## Crystals with the rock-salt structure: bulk modulus and transverse speed of sound

This table gives bulk modulus and transverse speed of sound for 13 crystals with the rock-salt structure. Calculations done in SevenNet 0.13.0 at the SevenNet-l3i5 level. Not computed: mean atomic mass. It is fixed by the formula.

```
crystal	bulk modulus (GPa)	mean atomic mass (u)	transverse speed of sound (km/s)
PtSe	137	137.0	1.6
TmN	172	91.5	3.4
PbSe	46	143.1	1.6
GdSb	56	139.5	1.9
AlN	269	20.5	6.6
GaN	209	41.9	3.8
InC	125	63.4	1.5
YS	96	60.5	2.5
GdBi	47	183.1	1.5
LuN	178	94.5	3.3
CdO	127	64.2	2.3
TiC	227	29.9	5.9
PbS	53	119.6	1.8
```

Transverse speed of sound and bulk modulus tend to rise together here. There are exceptions. One case that does not fit: YS against PtSe. The transverse speed of sound of YS is higher (2.5 km/s against 1.6 km/s). Its bulk modulus is lower (96 GPa against 137 GPa).